Crystals that contain zirconium compared by density, density of states near the Fermi level and mean nearest-neighbour distance

This entry collects the density, density of states near the Fermi level and mean nearest-neighbour distance of 10 crystals that contain zirconium. All values come from r2SCAN calculations run in GPAW.

```
crystal	density (g/cm³)	DOS within 0.2 eV of the Fermi level (states/eV per atom)	mean nearest-neighbour distance (Å)
ZrNb2 (cubic Laves)	7.61	1.9	2.9343
Zr6Ga2Ni (P-62m)	6.91	1.1	2.7770
Zr3Ga2 (P4/mbm)	6.89	1.0	2.7188
Zr2Al (I4/mcm)	5.52	1.0	2.8498
ZrAlNi2 (Heusler)	6.95	0.8	2.6343
Zr3TaGe2C2 (Cmm2)	6.42	0.4	2.2022
ZrTiSi4 (F222)	4.52	0.3	2.5979
Zr3CN2 (P-3m1)	7.01	0.3	2.2932
ZrSnSe4 (Cmmm)	5.39	0.1	2.6512
K2ZrWO6 (P4/mmm)	5.65	0.1	2.1251
```

Of the crystals in the table, ZrNb2 has the largest mean nearest-neighbour distance, at 2.9343 Å, and K2ZrWO6 has the smallest, at 2.1251 Å. As a rule, though with exceptions, a crystal whose mean nearest-neighbour distance is larger also has a higher density of states near the Fermi level. Among the crystals that break the pattern are ZrSnSe4 and Zr3TaGe2C2, where a larger mean nearest-neighbour distance for ZrSnSe4 (2.6512 Å against 2.2022 Å) goes with a lower density of states near the Fermi level (0.1 states/eV per atom against 0.4 states/eV per atom).